Calculated values of defect formation energy, maximum shift of a host atom and outward shift of the neighbours for tantalum vacancies

Calculations with PBEsol in VASP 6.6.1 yield the defect formation energy, maximum shift of a host atom and outward shift of the neighbours for 13 tantalum vacancies. These values make up the table.

| crystal | crystal structure | defect | defect formation energy (eV) | max. shift of a host atom (Å) | mean outward shift of neighbours (Å) |
|---|---|---|---|---|---|
| Ta3Nb2C5 | C2/m | Ta vacancy (site 2 of 2), cell of 29 atoms | 4.423 | 0.12 | 0.0 |
| TaNbC | P3m1 | Ta vacancy, cell of 26 atoms | 5.241 | 0.08 | 0.1 |
| K2TaNbO6 | P4/mmm | Ta vacancy, cell of 39 atoms | 18.090 | 0.17 | 0.1 |
| TaCrMo2N4 | P-6m2 | Ta vacancy, cell of 31 atoms | 3.247 | 0.11 | 0.0 |
| Ba2ZrTaO6 | Fm-3m | Ta vacancy, cell of 39 atoms | 5.670 | 0.23 | 0.1 |
| Zr2Ta3 | R-3m | Ta vacancy (14-fold site), cell of 34 atoms | 2.554 | 1.41 | −0.2 |
| Ta3Nb | Fm-3m | Ta vacancy (next to 8 Ta), cell of 31 atoms | 3.104 | 0.13 | −0.1 |
| TaN | NiAs type | Ta vacancy, cell of 35 atoms | 0.480 | 0.14 | 0.1 |
| BaTaO3 | cubic perovskite | Ta vacancy, cell of 34 atoms | 1.200 | 0.24 | 0.2 |
| HfTa2C3 | P-3m1 | Ta vacancy (site 1 of 3), cell of 47 atoms | 5.929 | 0.08 | 0.1 |
| TaSbO5 | Amm2 | Ta vacancy, cell of 27 atoms | 17.770 | 0.71 | 0.1 |
| Ta2VC3 | I4/mmm | Ta vacancy, cell of 29 atoms | 4.968 | 0.15 | 0.0 |
| TaB | Cmcm | Ta vacancy, cell of 27 atoms | 5.025 | 0.07 | 0.0 |

Within this set, knowing the outward shift of the neighbours of a crystal says little about its maximum shift of a host atom. At 1.41 Å, the maximum shift of a host atom of the Ta vacancy in Zr2Ta3 is the largest in the table. At the other end stands the Ta vacancy in TaB, with 0.07 Å.